### Formation energy, effective hole mass and minimum direct gap in a set of crystals of space group I-4m2

The table below lists the formation energy, effective hole mass and minimum direct gap of 14 crystals of space group I-4m2, calculated with r2SCAN in VASP. No calculation is involved in the mean atomic mass, which is fixed by the chemical formula.

| crystal | formation energy (eV/atom) | hole mass (mₑ) | mean atomic mass (u) | minimum direct gap (eV) |
|---|---|---|---|---|
| HfGeO4 | -2.767 | 3.40 | 53 | 4.02 |
| YNbSiGeO8 | -2.890 | 3.13 | 34 | 3.46 |
| ScNbO4 | -3.367 | 2.44 | 34 | 2.77 |
| ZrBN2Cl | -1.393 | 1.14 | 33 | 3.20 |
| La3Ge2N3O4 | -2.054 | 1.07 | 56 | 1.49 |
| ScAlIn2N4 | -0.752 | 0.84 | 45 | 1.67 |
| Mg5Te4S | -1.148 | 0.53 | 66 | 2.79 |
| LuSc2AlN4 | -1.829 | 0.33 | 43 | 0.65 |
| B3PN2 | -0.587 | 0.28 | 15 | 1.98 |
| ZnCd2Te2Se | -0.614 | 0.22 | 104 | 1.07 |
| Ga2BAsP2 | -0.244 | 0.22 | 48 | 0.73 |
| Si5Sn | 0.099 | 0.19 | 43 | 0.48 |
| MgHg2Te3 | -0.472 | 0.13 | 135 | 0.48 |
| Ga2InAs3 | -0.415 | 0.08 | 80 | 0.47 |

Crystals with a larger effective hole mass tend to have a larger minimum direct gap as well, although the relation is not strict. Against this tendency, La3Ge2N3O4 has a larger effective hole mass than Mg5Te4S (1.07 mₑ and 0.53 mₑ) but a smaller minimum direct gap (1.49 eV and 2.79 eV). Averaged over the 4 crystals that contain oxygen, the minimum direct gap is 2.94 eV. The average for the other crystals is 1.35 eV.